Outward shift of the neighbours and maximum shift of a host atom of point defects in crystals that contain niobium

This table brings together 10 point defects in crystals that contain niobium and reports their outward shift of the neighbours and maximum shift of a host atom, which we compute with PBE in VASP.

| crystal | crystal structure | defect | mean outward shift of neighbours (Å) | max. shift of a host atom (Å) |
|---|---|---|---|---|
| Nb2WCN2 | P3m1 | W vacancy, cell of 23 atoms | 0.1 | 0.120 |
| Ta5NbN6 | Cm | Ta vacancy (site 1 of 4), cell of 23 atoms | 0.1 | 0.131 |
| Li2NbCo3O8 | P6_3mc | Nb-on-Co antisite, cell of 28 atoms | 0.1 | 0.308 |
| HfTi2NbN4 | Pmm2 | Ti vacancy (site 2 of 2), cell of 31 atoms | 0.0 | 0.127 |
| TaNbVN3 | P3m1 | Ta-on-V antisite, cell of 24 atoms | 0.0 | 0.037 |
| NbV2N3 | P-6m2 | N vacancy (next to 3 Nb and 3 V), cell of 23 atoms | 0.0 | 0.062 |
| NbW2 | I4/mmm | W-on-Nb antisite, cell of 27 atoms | 0.0 | 0.018 |
| NbWMoSi6 | I4mm | Nb vacancy, cell of 35 atoms | 0.0 | 0.077 |
| TaNb2Ru9 | P4/mmm | Nb vacancy, cell of 23 atoms | −0.1 | 0.152 |
| Hf3NbO8 | Pmm2 | O vacancy (site 4 of 6), cell of 23 atoms | −0.3 | 0.291 |

The outward shift of the neighbours varies from crystal to crystal without any evident link to the maximum shift of a host atom.